### Table of films with (11-20) faces with mean nearest-neighbour distance and surface energy

What follows is a table of 12 films with (11-20) faces. The mean nearest-neighbour distance and surface energy in it were calculated at the PET-MAD-S 1.6 level with UPET.

| crystal | crystal structure | film | mean nearest-neighbour distance (Å) | surface energy (J/m²) |
|---|---|---|---|---|
| CdPbTe2(11-20) | R-3m | 9.0 Å | 2.877 | 0.19 |
| SnPb4Se5(11-20) | R-3m | 8.7 Å | 2.827 | 0.26 |
| AlGa2In2Sb5(11-20) | R3m | 9.0 Å | 2.698 | 0.51 |
| GaAlSb2(11-20) | R3m | 8.7 Å | 2.650 | 0.62 |
| Cd2TeS(11-20) | R3m | 8.7 Å | 2.575 | 0.27 |
| Cd3Se2S(11-20) | P-3m1 | 3.9 Å | 2.538 | 0.43 |
| Zn2TeSe(11-20) | P3m1 | 4.1 Å | 2.431 | 0.28 |
| Ga2AsP(11-20) | R3m | 4.0 Å | 2.330 | 0.61 |
| LiAgCl2(11-20) | R-3m | 3.7 Å | 2.329 | 0.22 |
| ZrC(11-20) | R3m | 8.2 Å | 2.073 | 2.16 |
| VWN2(11-20) | P-6m2 | 5.7 Å | 2.010 | 2.86 |
| GaAlN2(11-20) | P3m1 | 6.2 Å | 1.836 | 2.16 |

The highest surface energy in the table belongs to VWN2(11-20) (2.86 J/m²). The lowest belongs to CdPbTe2(11-20) (0.19 J/m²). There is a general tendency for the mean nearest-neighbour distance to be smaller when the surface energy is higher, but it is a tendency, not a strict rule. Compare AlGa2In2Sb5(11-20) with LiAgCl2(11-20). Although AlGa2In2Sb5(11-20) has the higher surface energy, 0.51 J/m² against 0.22 J/m², its mean nearest-neighbour distance of 2.698 Å is larger than that of LiAgCl2(11-20), 2.329 Å. Splitting the table helps here: 3 crystals contain tellurium, with a mean surface energy of 0.25 J/m², while the others average 1.09 J/m².